## Calculated bulk modulus and band gap for crystals of space group Cm

The bulk modulus and band gap of 16 crystals of space group Cm were computed at the PBE level with the unnamed code. The table below collects the results.

```
crystal	bulk modulus (GPa)	band gap (eV)
ZnHg2Te2S	41.2	0.00
GaIn2Sb2As	42.8	0.00
GaIn2As3	51.4	0.00
GaIn3Sb4	38.0	0.00
Ga2In3As2P3	59.5	0.17
Ge3PbTeSe3	29.7	0.35
Al6Sb3AsP2	59.6	0.38
AlInSbP	53.9	0.42
TaNb2N3	320.4	0.43
Al3Ga3Sb2As4	57.4	0.46
Ga5InP6	72.9	1.11
ScAlGa2In2N6	148.7	1.21
Sc2AlInN4	192.7	1.33
Al3Ga2InP6	76.6	1.55
Al2Ga3InN6	168.4	1.67
YAlInN3	136.9	1.96
```

Crystals with a larger band gap mostly had a higher bulk modulus as well. One exception was Al3Ga2InP6: its band gap was larger than that of TaNb2N3 (1.55 eV against 0.43 eV), yet its bulk modulus was lower (76.6 GPa against 320.4 GPa). The 5 crystals that contain nitrogen had a mean band gap of 1.32 eV, the others one of 0.40 eV.

Whether each of these crystals can actually be made was not shown by the calculations. Some of them exist only on paper.